Antimony-doped crystals: calculated change in volume per atom, substitution energy and distance to the site's neighbours

The following table summarizes the change in volume per atom, substitution energy and distance to the site's neighbours of 10 antimony-doped crystals, as calculated with SevenNet at the SevenNet-l3i5 level.

| crystal | crystal structure | defect | change in volume (%) | substitution energy (eV) | mean distance to neighbours (Å) |
|---|---|---|---|---|---|
| GeTe | R3m | Sb-doped, cell of 32 atoms | 0.95 | 0.085 | 3.128 |
| Nb5Si3 | P6_3/mcm | Sb-doped, cell of 32 atoms | 2.01 | 1.206 | 2.895 |
| Ge3TeSeS | Cm | Sb-doped, cell of 24 atoms | 1.00 | 0.996 | 2.752 |
| CoNiSi4 | Pmmn | Sb-doped, cell of 24 atoms | 4.03 | 1.615 | 2.675 |
| SiP2 | Pa-3 | Sb-doped, cell of 24 atoms | 4.11 | 1.210 | 2.651 |
| Si5Ge3 | P3m1 | Sb-doped, −3% biaxial strain in the (0001) plane, cell of 32 atoms | 1.14 | 0.906 | 2.576 |
| NaS | P6_3/mmc | Sb-doped, +1% biaxial strain in the (0001) plane, cell of 32 atoms | 1.06 | 1.350 | 2.535 |
| Nb2WCN2 | Amm2 | Sb-doped, cell of 30 atoms | 1.22 | 4.618 | 2.444 |
| Si3Ge3N8 | P31c | Sb-doped, cell of 28 atoms | 2.64 | 2.603 | 2.017 |
| SiO2 | R32 | Sb-doped, cell of 27 atoms | 4.98 | 5.845 | 1.993 |

A tendency for the substitution energy to be lower in crystals whose distance to the site's neighbours is larger can be seen in the table. An exception is found for Sb-doped Nb5Si3 and Sb-doped Si5Ge3. The distance to the site's neighbours of Sb-doped Nb5Si3 is larger (2.895 Å against 2.576 Å), yet its substitution energy is higher (1.206 eV against 0.906 eV). All defects are neutral, and their energies refer to atoms exchanged with the pure elements.